## Table of transverse speed of sound, volume per atom and bulk modulus for crystals that contain magnesium

Listed below are 15 crystals that contain magnesium with their transverse speed of sound, volume per atom and bulk modulus, calculated in MACE at the MACE-MPA-0 level.

| crystal | transverse speed of sound (km/s) | volume per atom (Å³) | bulk modulus (GPa) |
|---|---|---|---|
| LaMg2NbO6 (C2/m) | 3.0 | 13.9 | 119 |
| MgHf2O5 (Cmcm) | 3.0 | 13.6 | 133 |
| MgGeAsP (I2_12_12_1) | 2.5 | 23.8 | 64 |
| LiMgH2 (P4/mmm) | 4.5 | 11.7 | 33 |
| Mg8TeSe3S4 (P3m1) | 2.5 | 26.0 | 49 |
| Li2MgSnS4 (Pc) | 2.5 | 22.8 | 34 |
| Mg3Cd3SeS5 (P3m1) | 2.1 | 25.4 | 52 |
| MgZn4CdO6 (P2/m) | 2.9 | 10.7 | 157 |
| Na2MgSiO4 (C222_1) | 3.6 | 13.4 | 68 |
| SrMgTe2 (R-3m) | 2.1 | 31.7 | 39 |
| MgTi4MnO8 (F-43m) | 2.8 | 11.4 | 157 |
| MgSiAs2 (P3m1) | 1.9 | 25.2 | 44 |
| Mg4HfSnO8 (C2/m) | 3.6 | 12.0 | 137 |
| MgAs2O6 (P-42_1m) | 4.1 | 10.3 | 141 |
| MgOsO3 (R-3c) | 2.4 | 10.6 | 179 |

MgOsO3 shows the highest bulk modulus in the table, 179 GPa. The lowest bulk modulus, 33 GPa, belongs to LiMgH2. Across the table, the volume per atom mostly decreases as the bulk modulus increases.

MgGeAsP and LiMgH2 depart from this tendency. The bulk modulus of MgGeAsP is higher (64 GPa against 33 GPa), but its volume per atom is larger (23.8 Å³ against 11.7 Å³). For the 8 crystals that contain oxygen, the mean bulk modulus is 136 GPa. The remaining entries average 45 GPa. Some of these crystals exist only on paper. Calculations like these do not show which of them can be made.